The table lists the density, formation energy and volume per atom of 8 crystals that contain nitrogen, as calculated at the PBEsol level with Quantum ESPRESSO 7.5.

```
crystal    structure  density (g/cm³)  formation energy (eV/atom)  volume per atom (Å³)
AlGa5P3N3         Cm            4.680                       -0.43                  15.1
LiMgN           Pnma            2.419                       -0.72                  10.4
TiTaWN3           Pm           12.562                       -1.28                  10.0
ZrHf4TiN4         Pm           11.356                       -1.61                  13.3
Zr2Hf4CN5         Cm           11.607                       -1.83                  11.7
Zr7NbN8         C2/m            7.536                       -1.87                  11.6
ZrHfTi4N6       P3m1            7.487                       -1.92                  10.1
Zr2HfN3         Cmcm            9.572                       -1.97                  11.7
```

The extremes of the volume per atom are given by AlGa5P3N3 with 15.1 Å³ at the upper end and by TiTaWN3 with 10.0 Å³ at the lower end. For the crystals listed, the volume per atom does not follow the formation energy in any evident way.